### Formation energy and volume per atom across a set of crystals that contain nitrogen

We calculated the formation energy and volume per atom of 8 crystals that contain nitrogen with PBEsol, running the calculations in VASP 6.6.1. The table gathers the results. The mean atomic mass was not calculated in the usual sense. You can get it from the formula alone.

```
crystal     structure  mean atomic mass (u)  formation energy (eV/atom)  volume per atom (Å³)
HfTaWN3          Imm2                    98                      −1.032                  10.7
GaIn2N3        I4/mmm                    57                       0.101                  11.6
Ti4Sn2CN        P-3m1                    57                      −1.033                  14.3
Nb3CN2         P6_322                    53                      −1.112                  10.6
Al2In2AsN3         Cm                    50                      −0.441                  15.3
GaAsN2           P3m1                    43                       0.170                  14.4
ScTi3N4          Cmmm                    31                      −1.985                   9.7
Al2B3N5           R3m                    16                      −1.094                   7.7
```

Start by finding the ends of the range. GaAsN2 has the highest formation energy in the table, 0.170 eV/atom, and ScTi3N4 has the lowest formation energy, −1.985 eV/atom. In this table, formation energy and volume per atom tend to move in the same direction, with a higher formation energy in most cases pairing with a larger volume per atom.

Not every pair follows this rule. HfTaWN3 has a higher formation energy than Ti4Sn2CN (−1.032 eV/atom against −1.033 eV/atom), yet its volume per atom is smaller: 10.7 Å³ against 14.3 Å³. HfTaWN3 and Ti4Sn2CN have nearly the same formation energy, −1.032 eV/atom and −1.033 eV/atom, but clearly different volume per atom: 10.7 Å³ against 14.3 Å³.